### Density and volume per atom of crystals that contain tellurium

Calculated quantities: density and volume per atom. Set: 8 crystals that contain tellurium. Method: PBEsol. Program: unnamed code.

```
crystal	density (g/cm³)	volume per atom (Å³)
PtTe (R-3m)	11.91	22.50
HgTe (I-4m2)	10.24	26.61
PtTeSe (P3m1)	10.18	21.84
HgTe (P4mm)	10.06	27.09
BiTe (P-3m1)	8.33	33.56
GeSb2Te4 (R3m)	6.56	29.90
GeSb2Te4 (I-4m2)	6.38	30.72
Li3TeH (Pm-3m)	3.48	14.28
```

The values of density and volume per atom in the table are not related in a clear way. Density is the mean atomic mass divided by the volume per atom. With the mass in u and the volume in Å³, the quotient is multiplied by 1.6605 to give g/cm³. Of all entries, BiTe has the largest volume per atom, 33.56 Å³, and Li3TeH the smallest, 14.28 Å³.